The following table reports calculated values of the net spin moment per atom outside the frozen 4f shells, formation energy and volume per atom for 10 crystals that contain iron, obtained at the PBE level in VASP.

```
crystal,structure,"net moment per atom, without frozen 4f (μB)",formation energy (eV/atom),volume per atom (Å³)
RbSmFeS3,Cmcm,0.0,-1.563,27.0
Er2Fe5Pb,Cmcm,1.3,0.012,17.8
NdFe4Co2Ge6,Cmcm,0.0,-0.256,14.2
Tb2Fe17C3,R-3m,1.6,-0.081,12.2
ErFe2Co2B,Cmm2,1.0,-0.282,12.5
Tm3V2Fe2,Pbcm,0.2,0.096,19.5
Tb2Ga2Fe15C3,R-3m,1.4,-0.131,12.4
ErFe2C2,Fddd,0.0,-0.284,11.1
Pr2Ga9Fe3,Cmcm,0.0,-0.342,17.1
Ho6Fe16Pd7,Fm-3m,1.4,-0.150,16.2
```

Taken together, the entries show the formation energy growing with the net spin moment per atom outside the frozen 4f shells in most cases, so that a larger net spin moment per atom outside the frozen 4f shells mostly goes with a higher formation energy. One pair that goes against it is Ho6Fe16Pd7 and Tm3V2Fe2. Although Ho6Fe16Pd7 has the larger net spin moment per atom outside the frozen 4f shells, 1.4 μB compared with 0.2 μB, its formation energy of -0.150 eV/atom is lower than the 0.096 eV/atom of Tm3V2Fe2.